The table we put together listed the electron affinity and surface energy of 16 films that contain arsenic, all calculated with PBE in VASP.

| crystal | crystal structure | film | electron affinity (eV) | surface energy (J/m²) |
|---|---|---|---|---|
| GaInAsN(11-20) | R3m | 7.4 Å | 4.38 | -0.099 |
| In3SbAsN(11-20) | P3m1 | 6.3 Å | 4.49 | 0.261 |
| In6Sb3AsP2(10-10) | P31m | 6.7 Å | 4.24 | 0.352 |
| Al2GaSb2As(11-20) | P3m1 | 4.3 Å | 3.66 | 0.417 |
| Al3In2Sb4As(11-20) | R3m | 6.7 Å | 4.62 | 0.439 |
| Al2Ga2InAs5(010) | Cm | 4.1 Å | 3.62 | 0.463 |
| In2AsP(100) | Pmn2_1 | 8.6 Å | 4.06 | 0.491 |
| Al2Ga3As5(100) | Imm2 | 4.1 Å | 3.64 | 0.497 |
| Al3Ga2Sb4As(100) | Imm2 | 8.7 Å | 4.14 | 0.513 |
| Al4Sb2AsP(11-20) | R3m | 10.5 Å | 4.41 | 0.513 |
| In5As2P3(100) | I-4m2 | 6.4 Å | 4.45 | 0.560 |
| Ga3As2N(100) | Imm2 | 5.7 Å | 4.40 | 0.587 |
| In5AsP4(100) | Imm2 | 6.4 Å | 4.45 | 0.591 |
| Al4GaAs5(100) | Imm2 | 8.1 Å | 4.09 | 0.682 |
| Al2Ga2AsP3(11-20) | R3m | 7.9 Å | 4.17 | 0.741 |
| Ga5AsP4(010) | Cm | 5.9 Å | 4.85 | 0.744 |

For electron affinity, the range ran from 3.62 eV for Al2Ga2InAs5(010) up to 4.85 eV for Ga5AsP4(010). The surface energies and electron affinities in the table did not line up in any clear way.